In the following table, 18 films that contain aluminium are compared by their surface energy and mean nearest-neighbour distance, each value calculated with MEAM in LAMMPS.

```
crystal,crystal structure,film,surface energy (J/m²),mean nearest-neighbour distance (Å)
AlCo2Ni(100),I4/mmm,7.1 Å,2.18,2.46
AlFe3(110),Fm-3m,8.1 Å,2.09,2.46
AlNi3(311),Cu3Au type,5.3 Å,2.08,2.46
TiAl2(010),Cmmm,18.2 Å,1.93,2.84
AlPt(110),CsCl type,19.7 Å,1.85,2.62
AlN(110),zinc blende,13.9 Å,1.80,1.88
AlPt3(111),Cu3Au type,6.7 Å,1.78,2.71
AlCo(001),P2_13,11.4 Å,1.69,2.34
TiAl(101),P4/mmm,6.9 Å,1.53,2.84
TiAl3(100),I4/mmm,7.7 Å,1.50,2.82
Al2CoNi(110),P4/mmm,8.2 Å,1.50,2.42
Al4Ni3(110),C2/m,3.6 Å,1.33,2.43
Al3Ni(010),P2_1/m,4.3 Å,1.26,2.42
Al3Co(111),Cu3Au type,8.7 Å,1.15,2.59
Al2Pt(100),I4/mcm,6.1 Å,0.88,2.55
MgAl5(010),C2/m,8.8 Å,0.80,2.79
MgAl(001),Fd-3m,6.4 Å,0.72,2.91
Al7Co(110),P2/m,4.8 Å,0.64,2.58
```

Within this set, the mean nearest-neighbour distance and the surface energy do not follow each other in any clear way. Of all the entries, MgAl(001) reaches the largest mean nearest-neighbour distance and AlN(110) the smallest mean nearest-neighbour distance, at 2.91 Å and 1.88 Å respectively. For AlCo2Ni(100), the mean nearest-neighbour distance is 2.46 Å and the surface energy is 2.18 J/m². For Al2CoNi(110), the mean nearest-neighbour distance is nearly the same at 2.42 Å, while the surface energy is clearly different at 1.50 J/m².